Volume per atom, elastic constant C13 and longitudinal speed of sound of crystals that contain tin: Calculated Values

This table covers 17 crystals that contain tin. Their volume per atom, elastic constant C13 and longitudinal speed of sound come from PBEsol calculations run in SIESTA.

| crystal | volume per atom (Å³) | C13 (GPa) | longitudinal speed of sound (km/s) |
|---|---|---|---|
| KSnSb (P6_3mc) | 35.9 | 15.6 | 3.2 |
| SnTe (R3m) | 31.7 | 38.2 | 3.7 |
| KSnAs (P6_3mc) | 31.3 | 17.1 | 3.6 |
| KSnP (P6_3mc) | 29.2 | 17.6 | 4.1 |
| SnPb2Se3 (P-3m1) | 28.4 | 41.6 | 3.6 |
| Sn2TeS (P4/mmm) | 28.2 | 8.6 | 4.0 |
| MgSnAs2 (I-42d) | 28.0 | 41.9 | 4.3 |
| Si2Sn (P3m1) | 24.9 | 32.5 | 5.6 |
| Cd2SnSe3 (P-3m1) | 24.1 | 52.4 | 4.0 |
| Si3Sn (P-4m2) | 23.5 | 51.6 | 6.1 |
| RbKSn2O3 (R-3m) | 22.2 | 3.4 | 3.6 |
| Si11Sn (P-4m2) | 21.3 | 58.9 | 7.6 |
| Cd2SnS3 (P-3m1) | 21.2 | 58.8 | 4.6 |
| SnPbSO2 (P4/mmm) | 17.3 | 32.4 | 4.9 |
| SnO2 (I4_1/amd) | 14.3 | 105.9 | 5.9 |
| SrSn2PbO6 (P4/mmm) | 13.8 | 78.1 | 6.0 |
| SnO2 (rutile) | 12.6 | 134.8 | 6.5 |

The elastic constant C13 ranges from 3.4 GPa for RbKSn2O3 to 134.8 GPa for SnO2 (rutile). Crystals with a higher elastic constant C13 mostly have a higher longitudinal speed of sound as well. Cd2SnSe3 and Si2Sn run against this tendency: Cd2SnSe3 has the higher elastic constant C13 (52.4 GPa against 32.5 GPa), yet its longitudinal speed of sound is lower, 4.0 km/s against 5.6 km/s. For the rest of the table the mean elastic constant C13 is 56.6 GPa, compared with 13.4 GPa for the 4 crystals that contain potassium. With almost equal elastic constants C13 of 52.4 GPa and 51.6 GPa, the crystals Cd2SnSe3 and Si3Sn still differ in longitudinal speed of sound, at 4.0 km/s and 6.1 km/s. Replacing one element by the next heavier one in its group lowers the elastic constant C13 each time: KSnP 17.6 GPa, KSnAs 17.1 GPa, KSnSb 15.6 GPa.